For 9 films that contain manganese, the net spin moment per atom, density of states near the Fermi level and work function were calculated with PBEsol using SIESTA, and the results are collected in the table below. Prior to these calculations, the crystal structures were relaxed with PBE.

```
crystal          crystal structure    film  net moment per atom (μB)  DOS within 0.2 eV of the Fermi level (states/eV per atom)  work function (eV)
MnFeCo2(010)                  Immm   4.1 Å                     2.443                                                      0.941                4.58
Mn2ZnAl(110)                P4/mmm   3.9 Å                     1.760                                                      0.916                4.12
MnCoGe(11-20)             P6_3/mmc   4.1 Å                     1.433                                                      0.868                4.50
MnGa(101)                   P4/mmm  10.9 Å                     1.382                                                      0.646                4.49
MnNiSb(110)           half-Heusler  10.4 Å                     1.336                                                      0.370                4.32
TiMnSbAs(11-20)               P3m1   3.7 Å                     1.092                                                      0.470                5.04
LaMn2Ge2(101)               I4/mmm  11.4 Å                     1.025                                                      0.805                4.36
MnGaGe(100)                 P4/nmm   7.9 Å                     0.884                                                      0.524                4.52
MnCu5(001)                    P2/m  19.0 Å                     0.627                                                      0.441                4.77
```

- Of the crystals in the table, MnFeCo2(010) has the largest net spin moment per atom (2.443 μB) and MnCu5(001) the smallest (0.627 μB).
- On the whole, the net spin moment per atom is larger where the density of states near the Fermi level is higher.
- MnGaGe(100) departs from this tendency: its density of states near the Fermi level is higher than that of MnNiSb(110) (0.524 states/eV per atom against 0.370 states/eV per atom), yet its net spin moment per atom is smaller (0.884 μB against 1.336 μB).